Listed below are 6 crystals that contain molybdenum, each with its longitudinal speed of sound and volume per atom, all calculated with PBE as implemented in CP2K.

```
crystal             longitudinal speed of sound (km/s)  volume per atom (Å³)
W2MoO9 (Cmmm)                                     7.58                  15.2
ReMoO6 (P4mm)                                     7.34                  13.7
Co3Mo (Cu3Au type)                                6.79                  11.6
WMo3 (P4/mmm)                                     6.02                  15.8
PtMo3 (Cu3Au type)                                5.73                  15.7
TaNbMo2 (Pmmm)                                    5.29                  16.9
```

The table shows a broad inverse tendency: where the volume per atom is larger, the longitudinal speed of sound is usually lower. One departure concerns W2MoO9 and Co3Mo. With a volume per atom of 15.2 Å³, W2MoO9 exceeds Co3Mo (11.6 Å³), while its longitudinal speed of sound, at 7.58 km/s, is higher than that of Co3Mo, at 6.79 km/s. The volume per atom ranges from 11.6 Å³ for Co3Mo to 16.9 Å³ for TaNbMo2.